## Crystals of space group P4_2/mnm that contain oxygen: lattice parameter c, mean nearest-neighbour distance and band gap

For 6 crystals of space group P4_2/mnm that contain oxygen, the lattice parameter c, mean nearest-neighbour distance and band gap given below were calculated with RPBE using SIESTA. The column for mean atomic mass reflects the formula alone, not the calculations.

| crystal | mean atomic mass (u) | c (Å) | mean nearest-neighbour distance (Å) | band gap (eV) |
|---|---|---|---|---|
| ZnO | 40.69 | 3.325 | 2.00 | 1.084 |
| ZrO2 | 41.07 | 3.288 | 2.13 | 3.422 |
| HfO2 | 70.16 | 3.255 | 2.11 | 3.895 |
| TiO2 | 26.62 | 2.986 | 1.97 | 1.786 |
| NbO2 | 41.63 | 2.934 | 2.04 | 0.000 |
| VO2 | 27.65 | 2.865 | 1.93 | 0.000 |

ZrO2 has the largest mean nearest-neighbour distance in the table, at 2.13 Å, and VO2 the smallest, at 1.93 Å. The mean atomic mass broadly follows the mean nearest-neighbour distance: crystals whose mean nearest-neighbour distance is larger mostly have a higher mean atomic mass. ZrO2 departs from this: its mean nearest-neighbour distance is larger than that of HfO2 (2.13 Å against 2.11 Å), yet its mean atomic mass is lower (41.07 u against 70.16 u). In the series TiO2 1.97 Å, ZrO2 2.13 Å, HfO2 2.11 Å, where one element moves down a group of the periodic table, the mean nearest-neighbour distance does not change in one direction throughout.